Calculations with PW91 in VASP were carried out for 6 crystals that contain silver. The table gives the resulting Fermi velocity and density of states near the Fermi level. Prior to these calculations, all structures had been relaxed using PBE. Unlike the other columns, the mean atomic mass is not obtained from the calculations but from the composition.

```
crystal     structure  mean atomic mass (u)  mean Fermi velocity (×10⁵ m/s)  DOS within 0.2 eV of the Fermi level (states/eV per atom)
AgAu           P4/mmm                   152                          12.249                                                      0.295
AgAu             R-3m                   152                          13.392                                                      0.279
VAg3       Cu3Au type                    94                           3.360                                                      0.705
ZnFeNiAg         Pmm2                    72                           2.921                                                      0.844
Ag3Au      Cu3Au type                   130                          10.491                                                      0.276
AgSe      zinc blende                    93                           4.789                                                      0.942
```

A higher mean atomic mass generally goes together with a higher Fermi velocity in this table. Comparing VAg3 with AgSe gives a counterexample. The mean atomic mass is higher for VAg3 (94 u against 93 u), while the Fermi velocity is lower (3.360 ×10⁵ m/s against 4.789 ×10⁵ m/s). For the 3 entries that contain gold, the Fermi velocity averages 12.044 ×10⁵ m/s. The remaining entries average 3.690 ×10⁵ m/s.